## Maximum zone-centre phonon frequency without LO shift, elastic constant C44 and elastic constant C12 of crystals that contain oxygen: calculated values

The maximum zone-centre phonon frequency without LO shift, elastic constant C44 and elastic constant C12 of 10 crystals that contain oxygen were obtained from SevenNet-0+D3(BJ) calculations performed with SevenNet 0.13.0 and are collected in the table.

```
crystal              max. phonon at Γ, no LO shift (cm⁻¹)  C44 (GPa)  C12 (GPa)
ZrPbI2O2 (P4mm)                                    432.60         12      41.69
LaTaSi2O8 (I-4m2)                                 1034.02         50      67.51
NaSn2BiO6 (P4/mmm)                                 782.13         64      73.77
BaMgAg2P2O8 (P-3m1)                               1084.41         29      81.54
AlGaCu2O4 (P-3m1)                                  772.13         22      88.36
NaScTi2O6 (Fm-3m)                                  930.89         73     109.60
MgGeO3 (R32)                                       719.13         90     133.53
MgZnSi2O6 (R3)                                     789.64         62     133.99
Mg2ZrSiO6 (R3)                                     703.80         78     138.91
Al2GaInO6 (P-6m2)                                  834.44         68     258.82
```

A higher elastic constant C44 is, in most cases, accompanied by a higher elastic constant C12. MgGeO3 goes against this: its elastic constant C44 is higher than that of Al2GaInO6 (90 GPa against 68 GPa), yet its elastic constant C12 is lower (133.53 GPa against 258.82 GPa).